**Films that contain antimony: band gap, electron affinity and ionisation energy**

The table lists the calculated band gap, electron affinity and ionisation energy of 14 films that contain antimony, obtained with LDA in SIESTA 5.4.2. Before these calculations, the structures were relaxed with PBEsol.

```
crystal	crystal structure	film	band gap (eV)	electron affinity (eV)	ionisation energy (eV)
In5SbAs4(100)	I-4m2	6.6 Å	0.190	4.65	4.84
NaLiSb2Se4(010)	Cm	11.5 Å	0.439	4.53	4.97
Al4GaSb5(11-20)	R3m	8.7 Å	0.671	4.18	4.85
InSb(110)	zinc blende	11.5 Å	0.597	4.02	4.62
Ga3In2Sb5(11-20)	R3m	8.9 Å	0.648	4.01	4.66
AlGaSbP(11-20)	P3m1	8.2 Å	1.180	3.94	5.12
GaSb(110)	zinc blende	4.3 Å	0.973	3.92	4.89
In3Sb2As(11-20)	P3m1	4.5 Å	1.248	3.77	5.02
AlIn2Sb3(11-20)	P3m1	4.5 Å	1.227	3.76	4.99
Al2SbAs(11-20)	R3m	4.2 Å	1.692	3.73	5.42
In3SbAs2(11-20)	P3m1	4.4 Å	1.406	3.70	5.11
Sb4Te5Se(010)	Cm	4.2 Å	1.197	3.70	4.90
Li4CuAuSb2(11-20)	R3m	9.0 Å	0.147	3.29	3.43
BaCd2Sb2(10-11)	P-3m1	11.0 Å	0.520	3.28	3.80
```

Al2SbAs(11-20) has the largest band gap in the table, at 1.692 eV, and Li4CuAuSb2(11-20) the smallest, at 0.147 eV. A higher ionisation energy tends to go with a larger band gap. Although the ionisation energy of NaLiSb2Se4(010) is higher than that of Al4GaSb5(11-20) (4.97 eV against 4.85 eV), its band gap is smaller (0.439 eV against 0.671 eV). The mean band gap is 1.192 eV for the 4 crystals that contain aluminium and 0.737 eV for the remainder.